This screening covers 11 films with (111) faces. For each crystal, the mean nearest-neighbour distance and surface energy were computed at the PET-OMat-S level using UPET 0.3.1.

```
crystal     crystal structure    film  mean nearest-neighbour distance (Å)  surface energy (J/m²)
Pd(111)                   fcc   6.8 Å                                2.785                   1.28
Ni3Si(111)         Cu3Au type   8.0 Å                                2.444                   1.87
Ni(111)                   fcc   6.1 Å                                2.459                   2.06
MnPt3(111)         Cu3Au type   8.9 Å                                2.734                   1.57
ScPd3(111)         Cu3Au type   9.1 Å                                2.750                   1.36
Fe(111)                   fcc   7.9 Å                                2.445                   2.50
Au(111)                   bcc  17.8 Å                                2.799                   0.91
Ta(111)                   bcc   7.6 Å                                2.698                   2.54
YB6(111)                Pm-3m   9.5 Å                                1.797                   1.43
YPb3(111)          Cu3Au type  17.0 Å                                3.286                   0.34
NiCu3(111)         Cu3Au type   6.1 Å                                2.507                   1.62
```

Mean nearest-neighbour distance and surface energy tend to move in opposite directions. Where the mean nearest-neighbour distance is larger, the surface energy is usually lower. Ta(111) and YB6(111) run against this trend. Ta(111) has the larger mean nearest-neighbour distance (2.698 Å against 1.797 Å). Yet its surface energy is higher, at 2.54 J/m² against 1.43 J/m². The surface energy of Ta(111) is the highest in this set, at 2.54 J/m². At the other end, YPb3(111) has a surface energy of 0.34 J/m². ScPd3(111) and Ta(111) have nearly the same mean nearest-neighbour distance, at 2.750 Å and 2.698 Å. Their surface energies differ clearly, at 1.36 J/m² and 2.54 J/m².